Table of Debye temperature, elastic constant C33 and minimum optical phonon frequency for crystals that contain niobium

I ran r2SCAN calculations in the unnamed code for 7 crystals that contain niobium and collected their Debye temperature, elastic constant C33 and minimum optical phonon frequency in the table below. The mean atomic mass in the table is not a calculated result. It follows directly from the chemical formula.

\begin{tabular}{lrrrr}
\hline
crystal & elastic Debye temperature (K) & mean atomic mass (u) & C33 (GPa) & min. optical phonon at Γ (cm⁻¹) \\
\hline
Ti2TaNbC4 (P4/mmm) & 782.0 & 52.20 & 653 & 135.7 \\
Cs2TaNbO6 (P4/mmm) & 561.1 & 63.57 & 365 & -377.4 \\
Nb2C (CdI2 type) & 504.1 & 65.94 & 446 & 154.2 \\
HfTaNb2N4 (P-6m2) & 623.0 & 75.16 & 655 & 83.0 \\
Hf2Nb2C3 (I4/mmm) & 493.9 & 82.69 & 458 & 154.7 \\
Nb2Mo3 (R-3m) & 399.6 & 94.73 & 303 & 200.0 \\
TaNbN (P4/nmm) & 433.3 & 95.95 & 401 & 99.1 \\
\hline
\end{tabular}

Sorting the table by mean atomic mass puts most crystals in roughly the reverse order by Debye temperature, so a higher mean atomic mass usually means a lower Debye temperature. One exception is HfTaNb2N4: its mean atomic mass is higher than that of Cs2TaNbO6 (75.16 u against 63.57 u), yet its Debye temperature is higher (623.0 K against 561.1 K). Ti2TaNbC4 has the highest Debye temperature in the table, at 782.0 K, and Nb2Mo3 the lowest Debye temperature, at 399.6 K.

In the phonon table below, I list imaginary frequencies as negative numbers. Any negative entry means the structure is not stable in this form.